We calculated the band gap, mean nearest-neighbour distance, electron affinity and surface energy of 11 films that contain zinc. The calculations used PBE and were run in Quantum ESPRESSO.

```
crystal,crystal structure,film,band gap (eV),mean nearest-neighbour distance (Å),electron affinity (eV),surface energy (J/m²)
Zn4TeSe2S(11-20),P3m1,6.1 Å,2.101,2.407,3.61,0.233
ZnSe(110),zinc blende,10.1 Å,1.710,2.440,3.97,0.318
Zn2CdS3(100),I-4m2,7.9 Å,1.960,2.345,4.00,0.371
ZnAs(001),Pbca,3.8 Å,1.043,2.387,3.62,0.427
ZnHg4Se5(11-20),R3m,4.4 Å,1.264,2.556,4.22,0.092
Zn5Se3S2(100),I-4m2,6.0 Å,1.972,2.362,3.76,0.374
ZnGeN2(11-20),R3m,8.1 Å,0.412,1.864,5.07,1.089
Mg3Zn2O5(110),I4/mmm,4.3 Å,2.091,2.124,3.01,0.745
ZnCd2Hg2Te5(11-20),R3m,6.9 Å,1.097,2.770,4.04,0.172
Zn2CdHgS4(11-20),P3m1,6.0 Å,1.905,2.373,4.18,0.277
Zn3CdO4(11-20),P3m1,6.7 Å,1.112,1.956,4.82,0.697
```

Of all crystals in the table, ZnCd2Hg2Te5(11-20) has the largest mean nearest-neighbour distance and ZnGeN2(11-20) the smallest. As a tendency, the mean nearest-neighbour distance is smaller in crystals whose surface energy is higher. ZnAs(001) and Zn2CdS3(100) go against this. ZnAs(001) has a higher surface energy (0.427 J/m² against 0.371 J/m²), yet its mean nearest-neighbour distance is larger (2.387 Å against 2.345 Å).